This table gives distance to the site's neighbours, density of states near the Fermi level and substitution energy for 10 point defects in crystals that contain nitrogen, all values calculated with PBEsol in VASP 6.6.1.

```
crystal    crystal structure                      defect  mean distance to neighbours (Å)  DOS within 0.4 eV of the Fermi level (states/eV per atom)  substitution energy (eV)
Zr3HfCN3                P3m1   P-doped, cell of 32 atoms                           2.4343                                                       0.27                     0.922
Zr2Hf2CN3                R3m  Bi-doped, cell of 32 atoms                           2.4316                                                       0.27                     7.072
TaMoN2                 P-3m1  Sn-doped, cell of 36 atoms                           2.2847                                                       0.33                     3.874
HfTi2N3                P-3m1   W-doped, cell of 24 atoms                           2.1947                                                       0.39                     3.446
Hf2TiCN2                P3m1   B-doped, cell of 24 atoms                           2.2289                                                       0.28                     0.902
ZrTiN                 Pmn2_1   O-doped, cell of 24 atoms                           2.1783                                                       0.54                    −1.527
TaWMoN3                 P3m1  Bi-doped, cell of 24 atoms                           2.4555                                                       0.47                     6.331
TaNb3N4                   Cm   O-doped, cell of 24 atoms                           2.2350                                                       0.13                    −0.868
TaNbCN                  Amm2  Bi-doped, cell of 24 atoms                           2.3348                                                       0.35                     6.575
Hf4C3N                 Pm-3m  Ti-doped, cell of 32 atoms                           2.2540                                                       0.20                     0.614
```

The distance to the site's neighbours broadly follows the substitution energy: crystals whose substitution energy is higher mostly have a larger distance to the site's neighbours. Although the substitution energy of W-doped HfTi2N3 is higher than that of Ti-doped Hf4C3N (3.446 eV against 0.614 eV), its distance to the site's neighbours is smaller (2.1947 Å against 2.2540 Å). Of the crystals listed, Bi-doped TaWMoN3 has the largest distance to the site's neighbours (2.4555 Å) and O-doped ZrTiN the smallest distance to the site's neighbours (2.1783 Å).